## Comparison of films with (001) faces by ionisation energy, surface energy, mean nearest-neighbour distance and band gap

Here you will find 6 films with (001) faces with their ionisation energy, surface energy, mean nearest-neighbour distance and band gap, each value calculated using PBEsol as implemented in Quantum ESPRESSO.

```
crystal       crystal structure    film  ionisation energy (eV)  surface energy (J/m²)  mean nearest-neighbour distance (Å)  band gap (eV)
LiNbO3(001)                C2/c  14.7 Å                   6.259                    2.3                                1.887           2.76
Sc2SnO5(001)               Cmcm  10.4 Å                   5.409                    1.4                                1.988           3.34
TiO2(001)                  Pbcn   9.8 Å                   7.020                    1.2                                1.827           2.58
ZrO2(001)                  Pnma   6.5 Å                   6.676                    1.1                                2.067           3.54
MnF2(001)                rutile   9.9 Å                   4.288                    0.6                                2.022           1.37
LiCl(001)             rock salt   7.6 Å                   7.021                    0.2                                2.477           5.84
```

The band gap mostly follows the mean nearest-neighbour distance. Crystals whose mean nearest-neighbour distance is larger generally show a larger band gap. The trend does not hold for MnF2(001) compared with LiNbO3(001). Although MnF2(001) has the larger mean nearest-neighbour distance, 2.022 Å against 1.887 Å, its band gap of 1.37 eV is smaller than the 2.76 eV of LiNbO3(001). Of all entries, LiCl(001) has the largest band gap (5.84 eV) and MnF2(001) has the smallest band gap (1.37 eV).